Crystals that contain nitrogen: calculated volume per atom and density

For 10 crystals that contain nitrogen, the volume per atom and density were calculated with MACE-MPA-0, using MACE 0.3.16, and are summarised in the table.

| crystal | structure | volume per atom (Å³) | density (g/cm³) |
|---|---|---|---|
| TiCr3Mo4N8 | P3m1 | 9.43 | 7.70 |
| VBiN2F2 | Cmmm | 14.56 | 6.19 |
| YSc2AlN4 | Pmmm | 11.66 | 4.66 |
| YInN2 | C2/m | 13.98 | 6.88 |
| Al2B2PN3 | Amm2 | 9.86 | 3.13 |
| ZrHfTi2N4 | Cm | 10.89 | 8.04 |
| MgSiN2 | R-3m | 8.66 | 3.86 |
| Ta2WN3 | R32 | 10.49 | 15.50 |
| Sc4AlN5 | Immm | 10.94 | 4.20 |
| Fe4Co4N | I4/mmm | 10.95 | 7.97 |

For the crystals listed, the density shows no clear dependence on the volume per atom. The relation used is density = mean atomic mass / volume per atom. In units of u and Å³, the quotient times 1.6605 gives the density in g/cm³. The volume per atom is largest for VBiN2F2, with 14.56 Å³, and smallest for MgSiN2, with 8.66 Å³.

Whether each of these crystals can actually be made is not established by such calculations, and some exist only on paper.